Point defects in crystals that contain fluorine: maximum gap near the Fermi level and maximum atomic spin moment

12 point defects in crystals that contain fluorine listed. Their maximum gap near the Fermi level and maximum atomic spin moment were calculated with HSE06@PBE, run in GPAW. Before these runs, all structures were relaxed with PBE.

| crystal | crystal structure | defect | max. gap near the Fermi level (eV) | max. spin moment of an atom (μB) |
|---|---|---|---|---|
| LiF | rock salt | F vacancy, cell of 31 atoms | 7.023 | 0.025 |
| BeF2 | P3_121 | Be vacancy, cell of 26 atoms | 6.611 | 0.378 |
| AlF3 | ReO3 type | F vacancy, cell of 31 atoms | 6.171 | 0.097 |
| MgF2 | Imma | F interstitial, cell of 25 atoms | 5.344 | 0.380 |
| BaLiGaF6 | P312 | H interstitial, cell of 28 atoms | 5.026 | 0.262 |
| MgZnF4 | Cmmm | F vacancy (next to 2 Mg and 1 Zn), −2% biaxial strain in the (001) plane, cell of 23 atoms | 4.535 | 0.282 |
| LiPF6 | R-3 | F vacancy, +3% biaxial strain in the (0001) plane, cell of 31 atoms | 4.282 | 0.298 |
| CsTlSnF6 | P3m1 | F interstitial, cell of 28 atoms | 3.345 | 0.291 |
| CaCdF4 | Pmmn | Ag-doped, cell of 24 atoms | 2.484 | 0.566 |
| Y2P3H6F3 | P321 | P interstitial, cell of 43 atoms | 2.202 | 0.190 |
| Ca2NF | R-3m | Ca vacancy, cell of 27 atoms | 1.839 | 0.175 |
| RhF3 | R-3c | 16.7% O | 1.678 | 0.267 |

For maximum gap near the Fermi level, the F vacancy in LiF is at the top with 7.023 eV and RhF3 with 16.7% O at the bottom with 1.678 eV. In this table, maximum atomic spin moment does not track maximum gap near the Fermi level in any visible way.